**Worked example: Young's modulus, formation energy and density of crystals that contain bismuth**

The table below lists the Young's modulus, formation energy and density of 7 crystals that contain bismuth, all calculated with rev-vdW-DF2 in VASP.

<table>
<tr><th>crystal</th><th>structure</th><th>Young's modulus (GPa)</th><th>formation energy (eV/atom)</th><th>density (g/cm³)</th></tr>
<tr><td>BiP5</td><td>Cm</td><td>57</td><td>0.09</td><td>4.75</td></tr>
<tr><td>BiSbS3</td><td>R3m</td><td>57</td><td>-0.41</td><td>5.63</td></tr>
<tr><td>Bi4Te4SO</td><td>P2/m</td><td>44</td><td>-0.37</td><td>7.83</td></tr>
<tr><td>BiSbSe3</td><td>R3m</td><td>57</td><td>-0.33</td><td>6.73</td></tr>
<tr><td>BiSbTe3</td><td>R3m</td><td>53</td><td>-0.18</td><td>7.03</td></tr>
<tr><td>Bi2O3</td><td>Fd-3m</td><td>48</td><td>-1.31</td><td>8.70</td></tr>
<tr><td>Bi2Te2S</td><td>R-3m</td><td>49</td><td>-0.33</td><td>7.40</td></tr>
</table>

Here the two properties run against each other: where the density is higher, the Young's modulus is usually lower. A departure from this is found for Bi2O3 and Bi4Te4SO. Although the density of Bi2O3 is higher (8.70 g/cm³ versus 7.83 g/cm³), its Young's modulus is higher (48 GPa versus 44 GPa). If we pick out the 3 crystals that contain antimony, their mean Young's modulus is 56 GPa, compared with 50 GPa for the remaining ones.